**Mean nearest-neighbour distance, density and formation energy of crystals of space group P-3m1 that contain sulfur**

Table of mean nearest-neighbour distance, density and formation energy, calculated with r2SCAN in the unnamed plane-wave code, covering 17 crystals of space group P-3m1 that contain sulfur. The column of mean atomic mass was worked out from the formulae, not calculated.

```
crystal    mean nearest-neighbour distance (Å)  mean atomic mass (u)  density (g/cm³)  formation energy (eV/atom)
Ca2SF2                                  2.4345                  30.0            2.890                      -3.504
CaCu2S2                                 2.4581                  46.3            4.495                      -1.117
TiAgS2                                  2.5446                  55.0            5.213                      -1.044
NaVS2                                   2.5597                  34.5            3.140                      -1.329
KTiS2                                   2.6526                  37.8            3.029                      -1.562
Mg2SnS3                                 2.6743                  43.9            3.638                      -1.207
Zr2HfS6                                 2.6925                  61.5            5.035                      -1.504
Hg2SnS3                                 2.7772                 102.7            7.790                      -0.231
Sc3Sb2S                                 2.8006                  68.4            5.010                      -1.423
MgPb2S3                                 2.8218                  89.1            6.275                      -0.964
Cd2PbSe2S                               2.8469                 103.7            7.169                      -0.673
Hg2PbSe2S                               2.8683                 133.1            9.053                      -0.278
Sn3SeS2                                 2.9270                  83.2            5.439                      -0.408
Ba2MgS3                                 2.9670                  65.9            3.992                      -2.062
Y3Sb2S                                  2.9676                  90.4            5.590                      -1.672
Sr3SeS2                                 3.0486                  67.7            3.922                      -2.447
La3Sb2S                                 3.1430                 115.4            6.010                      -1.812
```

In crystals whose mean atomic mass is higher, the density is mostly higher. The trend fails for Sr3SeS2 and TiAgS2. Although the mean atomic mass of Sr3SeS2 is higher (67.7 u, against 55.0 u), its density is lower, at 3.922 g/cm³ against 5.213 g/cm³. Sr3SeS2 is the less dense of the two even though its atoms are heavier. The reason is that they take up more room: 28.6 Å³ per atom against 17.5 Å³ for TiAgS2. Of all entries, Hg2PbSe2S shows the highest density (9.053 g/cm³) and Ca2SF2 the lowest (2.890 g/cm³). Averaged over the 3 crystals that contain lead, the density is 7.499 g/cm³. The remaining crystals average 4.657 g/cm³.